For 8 films that contain tellurium, the work function and density of states near the Fermi level were calculated with PBE using SIESTA 5.4.2, and the results are collected below. Crystal structures were taken from earlier PBEsol relaxations.

```
crystal,crystal structure,film,work function (eV),DOS within 0.2 eV of the Fermi level (states/eV per atom)
CrPtTe4(10-10),P-3m1,13.7 Å,4.97,0.5
IrTe2(010),C2/m,6.0 Å,4.87,0.6
PtTe2(10-10),CdI2 type,7.0 Å,4.81,0.2
Ni3Te2(010),P2_1/m,3.7 Å,4.46,0.9
MnCrTe2(10-10),P-3m1,14.2 Å,4.43,0.5
CrFeTe2(10-10),P-3m1,10.4 Å,4.38,0.9
ReTe2(110),Pa-3,4.6 Å,4.32,0.8
ScTe(10-10),NiAs type,3.5 Å,3.32,1.0
```

The density of states near the Fermi level is usually lower where the work function is larger. Compared with PtTe2(10-10), CrPtTe4(10-10) has a larger work function (4.97 eV versus 4.81 eV) and yet a higher density of states near the Fermi level (0.5 states/eV per atom versus 0.2 states/eV per atom). The largest work function in the table belongs to CrPtTe4(10-10) (4.97 eV), the smallest work function to ScTe(10-10) (3.32 eV). The work function of MnCrTe2(10-10) (4.43 eV) is close to that of CrFeTe2(10-10) (4.38 eV), yet their density of states near the Fermi level values differ clearly (0.5 states/eV per atom and 0.9 states/eV per atom).